### Calculated band gaps across crystals that contain phosphorus

We calculated the band gaps of 17 crystals that contain phosphorus. The method was WC, and the program was GPAW. The results fill the table below. The crystal structures were relaxed beforehand with a different method, PBE. Unlike the other values, the mean atomic mass is fixed by the formula alone. Band gaps calculated with WC are usually smaller than measured ones.

\begin{tabular}{lrrr}
\hline
crystal & structure & band gap (eV) & mean atomic mass (u) \\
\hline
GaP & zinc blende & 1.530 & 50.3 \\
Ga2PN & P3m1 & 0.000 & 46.1 \\
Ga2AsP & R3m & 0.671 & 61.3 \\
Al4SbP3 & Cm & 0.656 & 40.3 \\
GaAlP2 & Pmc2\_1 & 1.407 & 39.7 \\
Nb2PC & P3m1 & 0.000 & 57.2 \\
CoReP & Pnma & 0.000 & 92.0 \\
Al6GaBP8 & P-42m & 1.207 & 30.6 \\
K4BeP2 & R-3m & 1.079 & 32.5 \\
Ga6AsP5 & P3m1 & 0.905 & 54.0 \\
GaInSbP & R3m & 0.000 & 84.3 \\
BaNa2MgPNO8 & P3 & 4.423 & 27.2 \\
BP & zinc blende & 1.299 & 20.9 \\
Ga3In3As4P2 & C222 & 0.000 & 76.3 \\
TaP & I4\_1md & 0.000 & 106.0 \\
YCd4PO4 & P4/mmm & 0.000 & 63.4 \\
AlGa2In3As4P2 & C222 & 0.182 & 72.7 \\
\hline
\end{tabular}

Sort the crystals by mean atomic mass, and the band gap mostly falls as you go. The tendency does not hold for GaP and K4BeP2. With 50.3 u against 32.5 u, GaP has the higher mean atomic mass, but with 1.530 eV against 1.079 eV, its band gap is larger. A further case involves Ga2AsP and Ga2PN. With a mean atomic mass of 61.3 u, Ga2AsP is ahead of Ga2PN, which has 46.1 u. But the band gap of Ga2AsP comes to 0.671 eV, and that of Ga2PN to 0.000 eV. So the band gap of Ga2AsP is larger.